## Overview of the calculated elastic constant C33 and Young's modulus of crystals that contain indium

The elastic constant C33 and Young's modulus reported here for 12 crystals that contain indium are calculated values. They were obtained with VASP 6.6.1, using PBE.

\begin{tabular}{lrr}
\hline
crystal & C33 (GPa) & Young's modulus (GPa) \\
\hline
AlIn2P3 (I-4m2) & 97.3 & 91 \\
AlInS3 (P6\_3/mmc) & 147.3 & 84 \\
AlGaIn2Sb4 (R3m) & 81.7 & 57 \\
AlInTe3 (P6\_3/mmc) & 87.0 & 30 \\
Sc3InN4 (R-3m) & 378.1 & 304 \\
In2BAs3 (P3m1) & 141.1 & 64 \\
Sc2GaInN4 (P-42m) & 178.2 & 132 \\
Al2GaInSb4 (P-42m) & 68.4 & 66 \\
AlGaIn2O6 (P-6m2) & 274.5 & 207 \\
In2AsN (P-4m2) & 93.2 & 67 \\
AlIn3O6 (R3) & 229.2 & 189 \\
InAlSb2 (P3m1) & 88.8 & 59 \\
\hline
\end{tabular}

The Young's modulus is highest for Sc3InN4 (304 GPa) and lowest for AlInTe3 (30 GPa). Where the elastic constant C33 is higher, the Young's modulus is mostly higher too. This trend is not followed by AlInTe3 and Al2GaInSb4. For AlInTe3, the elastic constant C33 is 87.0 GPa and the Young's modulus is 30 GPa, while for Al2GaInSb4 they are 68.4 GPa and 66 GPa. Thus the elastic constant C33 of AlInTe3 is higher, but its Young's modulus is lower. In2BAs3 and In2AsN constitute a further exception. The elastic constant C33 of In2BAs3 (141.1 GPa) is higher than that of In2AsN (93.2 GPa), but its Young's modulus (64 GPa) is lower than that of In2AsN (67 GPa).